**Volume per atom and density in crystals of the Cu3Au type**

I ran PBE calculations in VASP for 10 crystals of the Cu3Au type, and the table collects the resulting volume per atom and density. I include the mean atomic mass for reference. It depends only on the formula.

```
crystal  volume per atom (Å³)  density (g/cm³)  mean atomic mass (u)
SrIr3                    17.7             15.6                 166.1
Hf3Ru                    19.7             13.4                 159.1
BeOs3                    13.4             18.0                 144.9
ZnSb3                    25.5              7.0                 107.7
Cd3Fe                    18.8              8.7                  98.3
MoP3                     14.3              5.5                  47.2
Ca3Mn                    33.4              2.2                  43.8
KAl3                     23.3              2.1                  30.0
Al3H                     14.8              2.3                  20.5
ZnH3                      6.3              4.5                  17.1
```

The mean atomic mass and the density largely move in step: the higher the one, the higher the other, as a rule. Ca3Mn and ZnH3 break the pattern. With 43.8 u, Ca3Mn has the higher mean atomic mass (against 17.1 u for ZnH3), while its density of 2.2 g/cm³ is lower than the 4.5 g/cm³ of ZnH3. Why is Ca3Mn less dense than ZnH3 when its atoms weigh more? They are spread out more, at 33.4 Å³ per atom compared with 6.3 Å³. Density is simply the mean atomic mass divided by the volume per atom, and here the volume wins. The highest density in the table belongs to BeOs3, at 18.0 g/cm³, and the lowest to KAl3, at 2.1 g/cm³.